**Computed density, minimum optical phonon frequency, mean nearest-neighbour distance and band gap for crystals of three elements**

The table covers 8 crystals of three elements. Each row gives the density, minimum optical phonon frequency, mean nearest-neighbour distance and band gap as calculated with PBE in VASP.

```
crystal,structure,density (g/cm³),min. optical phonon at Γ (cm⁻¹),mean nearest-neighbour distance (Å),band gap (eV)
RbTaO3,cubic perovskite,7.7,-146,2.2033,2.02
Li5InP,P4/mmm,2.4,80,2.6206,0.00
Zn2CuAg,P4/mmm,8.6,95,2.6212,0.00
MgSnP2,I-42d,3.3,85,2.5467,1.19
Si3Ge4Sn,P-4m2,4.3,51,2.4654,0.28
Mg2SeS,R3m,2.7,45,2.4980,2.64
CaTiO3,R3m,3.8,38,1.9853,2.40
HfTa2C3,I4/mmm,13.7,137,2.2420,0.00
```

The minimum optical phonon frequency and the band gap tend to move in opposite directions in this table. Mg2SeS has a higher minimum optical phonon frequency than RbTaO3 (45 cm⁻¹ vs. -146 cm⁻¹), yet the band gap of Mg2SeS is larger: 2.64 eV vs. 2.02 eV. Of all entries, HfTa2C3 has the highest minimum optical phonon frequency (137 cm⁻¹), while the minimum optical phonon frequency of RbTaO3 is lowest (-146 cm⁻¹). With PBE, volumes are usually slightly overestimated compared with measurements, so densities are slightly too low. Negative entries in this table are imaginary frequencies written with a minus sign. Their presence shows that the structure is not stable as given.